### Single layers: band gap, electron affinity and ionisation energy

What follows is a table of 9 single layers. The band gap, electron affinity and ionisation energy given for each were calculated in Quantum ESPRESSO 7.5 with WC. The geometry of each crystal comes from an earlier relaxation with r2SCAN, which is a different method from the one used here.

| crystal | band gap (eV) | electron affinity (eV) | ionisation energy (eV) |
|---|---|---|---|
| MnBi2Te4 | 0.714 | 4.1 | 4.853 |
| WMoTe3S | 1.019 | 3.9 | 4.922 |
| BiSbTe3 | 0.675 | 4.5 | 5.161 |
| PbBi2Te4 | 0.949 | 4.5 | 5.436 |
| Ge2Sb2S5 | 0.555 | 5.0 | 5.527 |
| BiSbSe3 | 0.563 | 5.1 | 5.670 |
| In2Ge2S5 | 0.653 | 5.3 | 5.917 |
| Sc2Ge2S5 | 0.943 | 5.1 | 6.070 |
| ZnBr2 | 3.429 | 3.6 | 7.008 |

- The electron affinity spans a range from 3.6 eV for ZnBr2 up to 5.3 eV for In2Ge2S5.
- The band gap tends to run against the electron affinity. Crystals whose electron affinity is larger mostly show a smaller band gap, though not in every case.
- Compare In2Ge2S5 with Ge2Sb2S5. The electron affinity is 5.3 eV for In2Ge2S5 and 5.0 eV for Ge2Sb2S5, so that of In2Ge2S5 is larger. Even so, the band gap of In2Ge2S5, 0.653 eV, is larger than that of Ge2Sb2S5, 0.555 eV.
- Another departure concerns Sc2Ge2S5 and BiSbTe3. Although Sc2Ge2S5 has the larger electron affinity of the two, 5.1 eV as opposed to 4.5 eV, it shows the larger band gap: 0.943 eV against 0.675 eV for BiSbTe3.
- Taking the 3 crystals that contain germanium on their own, we find a mean electron affinity of 5.1 eV. For the remaining crystals the mean is 4.3 eV.